# Results for point defects in crystals that contain tellurium: maximum atomic spin moment and gap between filled and empty levels

Here we turn to 12 point defects in crystals that contain tellurium. Their maximum atomic spin moment and gap between filled and empty levels, as listed in the table, come from calculations with HSE06 performed in VASP. Relaxation of the crystal structures had been carried out with r2SCAN before the present calculations.

| crystal | crystal structure | defect | max. spin moment of an atom (μB) | gap between filled and empty levels (eV) |
|---|---|---|---|---|
| ZnAg2SiTe4 | I-4 | I-doped, cell of 40 atoms | 0.202 | 0.8 |
| Ga2Ag2TeS3 | C2 | As-doped, cell of 32 atoms | 0.247 | 0.0 |
| Mg3Te2Se | I-4m2 | 6.67% Mn | 4.492 | 2.9 |
| Sb4Te3Se3 | – | Si-doped, sheet, cell of 20 atoms | 0.160 | 0.2 |
| GeSb2Te4 | – | 12.5% Pb, sheet | 0.066 | 0.0 |
| GaAgTe2 | I-42d | Pb-doped, cell of 32 atoms | 0.100 | 0.1 |
| CaTe2 | Pa-3 | P-doped, cell of 24 atoms | 0.274 | 0.9 |
| BeTeO4 | I-4 | Au-doped, cell of 30 atoms | 0.558 | 1.9 |
| MoTe2 | – | 12.5% As, sheet | 0.276 | 0.5 |
| ZnTe | zinc blende | Sc-doped, cell of 32 atoms | 0.649 | 0.1 |
| MgZn6Te2Se5 | R3m | Sb-doped, cell of 42 atoms | 0.431 | 0.4 |
| K2Te | antifluorite | I-doped, cell of 24 atoms | 0.007 | 0.0 |

The table shows a general tendency for the gap between filled and empty levels to rise with the maximum atomic spin moment, even if individual crystals depart from it. A comparison of Sc-doped ZnTe with I-doped ZnAg2SiTe4 runs the other way. With 0.649 μB against 0.202 μB, the maximum atomic spin moment of Sc-doped ZnTe is larger, while its gap between filled and empty levels, 0.1 eV against 0.8 eV, is smaller. The maximum atomic spin moment ranges from 0.007 μB for I-doped K2Te to 4.492 μB for Mg3Te2Se with 6.67% Mn.